### Elastic constant C13, c-axis phonon-limited hole mobility at 300 K, elastic constant C12 and shear modulus across a set of crystals that contain arsenic

None of the values in this table are measured. The elastic constant C13, c-axis phonon-limited hole mobility at 300 K, elastic constant C12 and shear modulus of these 11 crystals that contain arsenic come from r2SCAN calculations carried out in VASP 6.6.1. Mobilities combine HSE06 bands (VASP) with GGA electron–phonon couplings (Quantum ESPRESSO).

| crystal | structure | C13 (GPa) | c-axis phonon-limited hole mobility at 300 K (cm²/(V s)) | C12 (GPa) | shear modulus (GPa) |
|---|---|---|---|---|---|
| Al2InAs3 | P3m1 | 36 | 43.1 | 43.11 | 38.56 |
| AlCdAsSe | R3m | 39 | 62.2 | 40.87 | 28.40 |
| Al3As2N | I-4m2 | 75 | 110.3 | 50.68 | 56.46 |
| AlIn2As3 | P3m1 | 34 | 116.9 | 40.59 | 33.21 |
| AlAs | wurtzite | 35 | 131.1 | 51.39 | 43.62 |
| Al3AsP2 | I-4m2 | 64 | 133.8 | 32.88 | 49.81 |
| Al3As2P | I-4m2 | 60 | 169.4 | 30.46 | 47.43 |
| AlInAs2 | I-42d | 51 | 188.3 | 50.30 | 36.56 |
| In3AsP2 | I-4m2 | 51 | 201.6 | 27.61 | 32.64 |
| AlIn2AsP2 | I-4m2 | 55 | 231.3 | 32.03 | 36.63 |
| Ga3AsP2 | I-4m2 | 58 | 306.3 | 26.82 | 51.27 |

- If we sort the table by c-axis phonon-limited hole mobility at 300 K, Ga3AsP2 comes out on top with 306.3 cm²/(V s) and Al2InAs3 at the bottom with 43.1 cm²/(V s).
- Here c-axis phonon-limited hole mobility at 300 K and elastic constant C12 tend to go in opposite directions: where the c-axis phonon-limited hole mobility at 300 K is higher, the elastic constant C12 is mostly lower.
- A counterexample is AlAs, which has a higher c-axis phonon-limited hole mobility at 300 K than Al2InAs3 (131.1 cm²/(V s) against 43.1 cm²/(V s)) and still an elastic constant C12 that is higher (51.39 GPa against 43.11 GPa).
- Along Al3AsP2 133.8 cm²/(V s), Ga3AsP2 306.3 cm²/(V s), In3AsP2 201.6 cm²/(V s), where one element moves down its group, the c-axis phonon-limited hole mobility at 300 K follows no single direction.
- The mean c-axis phonon-limited hole mobility at 300 K is 208.5 cm²/(V s) for the 5 crystals that contain phosphorus and 108.7 cm²/(V s) for all the others.